### Crystals that contain germanium: volume per atom and density

Here are the calculated volume per atom and density of 11 crystals that contain germanium. Method: vdW-DF-C09, run in SIESTA 5.4.2.

```
crystal             volume per atom (Å³)  density (g/cm³)
ZrGe2SnO8 (C222)                    12.7              5.3
Ge3Sn3N8 (Pm)                       14.6              5.6
ZrTiGe2 (Cmmm)                      17.4              6.8
Mo3Ge2Sn2C3 (P3m1)                  17.6              6.7
CdGe4S5 (I4/mmm)                    19.8              4.7
GeS (R3m)                           20.0              4.3
Ge2SeS (Pmm2)                       21.7              4.9
LaAl2Ge2 (P-3m1)                    22.4              5.0
GaGe2SbSe5 (P3m1)                   23.6              5.7
Li2ZnGeTe2Se2 (P1)                  26.6              4.4
SiGePb (C2)                         27.4              6.2
```

In density, GeS sits at the bottom with 4.3 g/cm³. ZrTiGe2 sits at the top with 6.8 g/cm³. In this set, the density does not follow the volume per atom in any clear way.

Density equals mean atomic mass over volume per atom. In units of u and Å³, a factor of 1.6605 gives g/cm³. The 3 crystals that contain sulfur have a mean density of 4.6 g/cm³. For the others, the mean is 5.7 g/cm³.